Using VASP with PBE, we calculated the band gap, ionisation energy, electron affinity and mean nearest-neighbour distance of 10 films that contain arsenic. Here are the numbers.

```
crystal            crystal structure                    film  band gap (eV)  ionisation energy (eV)  electron affinity (eV)  mean nearest-neighbour distance (Å)
Al2AsP(11-20)                    R3m                   4.0 Å            2.1                    5.83                    3.72                               2.3484
Cd2AsCl(11-20)                  P3m1                   4.5 Å            1.7                    5.49                    3.75                               2.5632
Ga2In3As4P(100)                 Imm2                   4.2 Å            1.2                    5.08                    3.89                               2.5008
AlIn2AsP2(100)                  Imm2                   8.3 Å            1.5                    5.34                    3.89                               2.4493
Al2Ga2AsP3(010)                   Cm                   9.8 Å            1.6                    5.51                    3.95                               2.3670
In5Sb2As3(100)                  Imm2                   9.0 Å            0.7                    4.76                    4.02                               2.7035
AlInSbAs(110)                 P222_1                  13.1 Å            0.8                    4.87                    4.03                               2.5943
Al4As3F3(010)                     Cm                   5.9 Å            1.2                    5.52                    4.37                               2.0677
Al10Ga5As9P6(100)                  –  10 Å, P at the surface            0.9                    5.32                    4.46                               2.4167
InAs(10-10)                 wurtzite                  15.1 Å            0.3                    4.85                    4.51                               2.6530
```

There is a tendency for a larger band gap to come with a smaller electron affinity, with some exceptions. One exception is Al4As3F3(010) compared with In5Sb2As3(100): Al4As3F3(010) has the larger band gap of the two (1.2 eV against 0.7 eV), yet its electron affinity is larger (4.37 eV against 4.02 eV). Of all the crystals listed, InAs(10-10) has the largest electron affinity at 4.51 eV, while Al2AsP(11-20) has the smallest at 3.72 eV.